# Debye temperature and bulk modulus across a set of crystals that contain indium

I ran SevenNet-l3i5 calculations in SevenNet for 15 crystals that contain indium, and the table gives the resulting Debye temperature and bulk modulus. I took the mean atomic mass directly from the formula, as it did not come out of the calculations.

```
crystal     structure  elastic Debye temperature (K)  bulk modulus (GPa)  mean atomic mass (u)
NaInS2         Pna2_1                          203.4                  31                 50.48
Al2GaInSb4        R3m                          191.1                  38                 90.69
InCu3O2          R-3m                          182.3                  53                 56.24
In4TeSeO4        Cmmm                          180.4                  75                 72.98
InAg3Au           R3m                          105.6                  77                127.08
TiInP2         P4/mmm                          355.5                  92                 56.16
AlGaIn2O4       P-3m1                          434.1                 113                 48.79
ScInSiGeO7         P1                          498.7                 139                 33.86
Ti5In2CoN2     I4/mmm                          379.2                 140                 55.59
AlIn3N4         P-43m                          427.2                 143                 53.43
AlGa3In2N6       P3m1                          493.9                 153                 45.82
LuTa2InO8          P2                          384.1                 155                 64.97
InFeO3            R3c                          461.5                 164                 43.73
YSc2In2N5        Imm2                          539.5                 168                 47.85
ScInN2           Pmm2                          548.7                 180                 46.95
```

The Debye temperature and the mean atomic mass tended to move in opposite directions: where the Debye temperature was higher, the mean atomic mass was mostly lower. This did not hold for LuTa2InO8 compared with NaInS2. With a higher Debye temperature of 384.1 K against 203.4 K, LuTa2InO8 still had a higher mean atomic mass, 64.97 u against 50.48 u. The comparison of YSc2In2N5 with InFeO3 was one more case that did not follow the trend. The Debye temperature was higher for YSc2In2N5, at 539.5 K compared with 461.5 K for InFeO3, yet the mean atomic mass of YSc2In2N5 was higher, at 47.85 u compared with 43.73 u. In terms of Debye temperature, ScInN2 was at the top with 548.7 K and InAg3Au at the bottom with 105.6 K.